## Crystals that contain zinc, calculated mean nearest-neighbour distance and elastic constant C12

The table below lists the mean nearest-neighbour distance and elastic constant C12 of 10 crystals that contain zinc, calculated with SevenNet-0 in SevenNet.

| crystal | mean nearest-neighbour distance (Å) | C12 (GPa) |
|---|---|---|
| ZnFeCo2 (Heusler) | 2.48 | 146 |
| Zr4ZnGeC2 (P-6m2) | 2.47 | 86 |
| ZnInNiSn (P3m1) | 2.59 | 63 |
| Zn4CdS5 (I-4m2) | 2.39 | 35 |
| ZnCrAlFe (P4mm) | 2.52 | 98 |
| RbZn2BCl2O3 (R32) | 1.93 | 33 |
| MgZnSi2O6 (R3) | 1.83 | 148 |
| ZnAl3 (P6_3/mmc) | 2.79 | 61 |
| Zn7HgTe2S6 (P3m1) | 2.41 | 49 |
| K2ZnS2O6 (R-3m) | 1.86 | 52 |

The mean nearest-neighbour distance does not follow the elastic constant C12 in any clear way in this set. With 146 GPa and 148 GPa, ZnFeCo2 and MgZnSi2O6 are nearly equal in elastic constant C12, yet the mean nearest-neighbour distance is 2.48 Å for ZnFeCo2 and 1.83 Å for MgZnSi2O6. At the top of the range in elastic constant C12 sits MgZnSi2O6 with 148 GPa, and at the bottom RbZn2BCl2O3 with 33 GPa. Splitting the table helps here: 3 crystals contain sulfur, with a mean elastic constant C12 of 45 GPa, while the other crystals average 91 GPa.